Calculated maximum atomic spin moments of crystals that contain cobalt

I used GPAW with r2SCAN to calculate the maximum atomic spin moments for 10 crystals that contain cobalt. The table gives the values I obtained. Unlike the other columns, the mean atomic mass comes from the formula and not from the calculations.

```
crystal             max. spin moment of an atom (μB)  mean atomic mass (u)
Fe2CoO4 (spinel)                                4.01                 33.52
MnCo2Si (Heusler)                               3.08                 50.22
MnAlCo2 (Pm-3m)                                 3.05                 49.95
MnAlCo2 (P4_2/mmc)                              2.96                 49.95
GaFeCo2 (Heusler)                               2.92                 60.86
Ta2CoO6 (P4_2/mnm)                              2.63                 57.43
Co5Ni4 (I4/mmm)                                 1.97                 58.83
YInCo2 (Pmma)                                   1.90                 80.40
VCo (CsCl type)                                 1.56                 54.94
Co3PbC (Pm-3m)                                  1.10                 79.20
```

- Crystals with a larger maximum atomic spin moment mostly have a lower mean atomic mass, though this is a tendency and not a strict rule.
- For GaFeCo2 and VCo, the relation is reversed. The maximum atomic spin moment of GaFeCo2 is larger (2.92 μB against 1.56 μB), but its mean atomic mass is higher (60.86 u against 54.94 u).
- I found the largest maximum atomic spin moment for Fe2CoO4, at 4.01 μB, while the smallest belongs to Co3PbC, at 1.10 μB.